The table lists the electron affinity, ionisation energy and band gap of 7 films that contain oxygen, all calculated with vdW-DF in SIESTA 5.4.2. Relaxation of the crystal structures had been done beforehand with r2SCAN.

| crystal | crystal structure | film | electron affinity (eV) | ionisation energy (eV) | band gap (eV) |
|---|---|---|---|---|---|
| NbVO4(100) | P-42_1m | 7.0 Å | 4.9 | 5.2 | 0.2 |
| Cu2O(311) | Pn-3m | 3.8 Å | 4.3 | 5.0 | 0.7 |
| Ta2O5(010) | Cmmm | 13.0 Å | 4.6 | 5.6 | 1.0 |
| GeSnO4(010) | Cmmm | 6.6 Å | 6.3 | 7.7 | 1.4 |
| ScInO3(11-20) | R3c | 8.1 Å | 4.5 | 6.6 | 2.1 |
| GeO2(001) | P4_12_12 | 9.0 Å | 5.7 | 8.0 | 2.3 |
| YAsO4(001) | I4_1/a | 5.6 Å | 3.3 | 7.2 | 3.9 |

Taken over the whole table, a larger band gap is mostly found together with a higher ionisation energy. Compare NbVO4(100) and Cu2O(311). Although the ionisation energy of NbVO4(100) is higher (5.2 eV against 5.0 eV), its band gap (0.2 eV) is smaller than the 0.7 eV of Cu2O(311). The band gap ranges from 0.2 eV for NbVO4(100) to 3.9 eV for YAsO4(001).